**Maximum gap near the Fermi level, distance to the site's neighbours and change in volume per atom of point defects in crystals that contain aluminium**

The table lists the maximum gap near the Fermi level, distance to the site's neighbours and change in volume per atom of 7 point defects in crystals that contain aluminium, calculated with LDA in CP2K.

| crystal | crystal structure | defect | max. gap near the Fermi level (eV) | mean distance to neighbours (Å) | change in volume (%) |
|---|---|---|---|---|---|
| Al2PN | P3m1 | Pb-doped, cell of 36 atoms | 0.6 | 2.5282 | 3.2 |
| AlGaIn2P4 | P-4m2 | 25% Sn | 1.1 | 2.5151 | 0.4 |
| Al5GaSb6 | Cm | 16.7% Te | 0.8 | 2.7121 | 1.3 |
| AlP | zinc blende | 3.7% Br | 1.5 | 2.6953 | 0.6 |
| Al2Ga3InP6 | Pmm2 | 16.7% S | 1.1 | 2.3629 | 0.2 |
| ZnAl4CdO8 | F-43m | 25% Ge | 2.0 | 2.0484 | 5.1 |
| Al5GaN6 | Cm | 16.7% C | 2.8 | 1.9720 | 2.6 |

The largest maximum gap near the Fermi level in the table is that of Al5GaN6 with 16.7% C, 2.8 eV, and the smallest is that of Pb-doped Al2PN, 0.6 eV. A larger distance to the site's neighbours usually goes together with a smaller maximum gap near the Fermi level in this table.

The trend is broken by AlP with 3.7% Br and AlGaIn2P4 with 25% Sn. With 2.6953 Å, AlP with 3.7% Br has a larger distance to the site's neighbours than AlGaIn2P4 with 25% Sn with 2.5151 Å, but the maximum gap near the Fermi level of AlP with 3.7% Br (1.5 eV) is larger than that of AlGaIn2P4 with 25% Sn (1.1 eV). For the 4 crystals that contain phosphorus, the mean maximum gap near the Fermi level is 1.1 eV. The rest have a mean of 1.9 eV.